Crystals of four elements: band gaps

For 12 crystals of four elements, the table gives the band gaps. The calculations used MS2 as implemented in GPAW. All structures were first relaxed with PBEsol. The mean atomic mass follows directly from the formula and was not calculated.

| crystal | structure | band gap (eV) | mean atomic mass (u) |
|---|---|---|---|
| TiGeSn2O8 | P-1 | 2.380 | 40 |
| ZnCdMo2O8 | P2 | 2.417 | 41 |
| LaLuAl2O6 | R32 | 5.297 | 46 |
| HfTiSn2O8 | P-1 | 2.574 | 49 |
| Sr2PdTeO6 | I4/m | 1.202 | 51 |
| AlGaAsP | Pmc2_1 | 1.509 | 51 |
| Li4Hf2TaV | Pmm2 | 0.000 | 77 |
| ZrTaWC3 | P3m1 | 0.000 | 82 |
| HfCoIr2Si4 | Pm | 0.000 | 92 |
| CuAgPdSn | Pmn2_1 | 0.000 | 99 |
| NaCuHgTe2 | P-4m2 | 0.000 | 108 |
| CaZnHgTe3 | P3m1 | 0.680 | 115 |

- The mean atomic mass tends to fall as the band gap rises.
- An exception is CaZnHgTe3. Its band gap is larger than that of Li4Hf2TaV (0.680 eV against 0.000 eV), but its mean atomic mass is higher: 115 u against 77 u.
- Averaged over the 5 crystals that contain oxygen, the band gap is 2.774 eV. The other crystals average 0.313 eV.